Calculated distance to the site's neighbours, change in volume per atom and gap between filled and empty levels of caesium-doped crystals

The table below lists the distance to the site's neighbours, change in volume per atom and gap between filled and empty levels of 12 caesium-doped crystals, all calculated with PBE in VASP 6.6.1.

| crystal | crystal structure | defect | mean distance to neighbours (Å) | change in volume (%) | gap between filled and empty levels (eV) |
|---|---|---|---|---|---|
| Ba2ZrHfO6 | Fm-3m | Cs-doped, cell of 40 atoms | 3.077 | 0.60 | 0.000 |
| Ba2SrZr3O9 | P-3m1 | Cs-doped, cell of 30 atoms | 3.048 | 0.88 | 0.000 |
| BaSrO2 | P4/mmm | Cs-doped, cell of 32 atoms | 2.858 | 0.82 | 0.000 |
| BaTiO3 | R3m | Cs-doped, −1.6% biaxial strain in the (0001) plane, cell of 35 atoms | 2.929 | 0.64 | 0.000 |
| BaMg2Bi2 | P-3m1 | Cs-doped, cell of 30 atoms | 3.707 | 1.50 | 0.000 |
| K2AgAs | Cmcm | Cs-doped, cell of 32 atoms | 3.833 | 1.71 | 1.037 |
| KNbSO2 | P4mm | Cs-doped, cell of 30 atoms | 3.156 | 2.89 | 1.652 |
| RbNaH2 | P4/mmm | Cs-doped, cell of 32 atoms | 2.899 | 2.26 | 1.918 |
| RbLuSe2 | R-3m | Cs-doped, cell of 28 atoms | 3.490 | 0.98 | 2.018 |
| KNaTiF6 | F-43m | Cs-doped, cell of 36 atoms | 3.094 | 2.56 | 4.747 |
| K2MgZnF6 | Fm-3m | Cs-doped, cell of 30 atoms | 2.967 | 2.34 | 5.398 |
| Rb2KGaF6 | Fm-3m | Cs-doped, cell of 40 atoms | 2.674 | 4.65 | 5.714 |

The mean gap between filled and empty levels is 5.286 eV among the 3 crystals that contain fluorine and 0.736 eV among those that do not. There is a tendency, rather than a strict rule, for a larger change in volume per atom to accompany a larger gap between filled and empty levels. One case running against this is Cs-doped K2AgAs, whose change in volume per atom (1.71 %) exceeds that of Cs-doped RbLuSe2 (0.98 %) while its gap between filled and empty levels (1.037 eV) is smaller than that of Cs-doped RbLuSe2 (2.018 eV).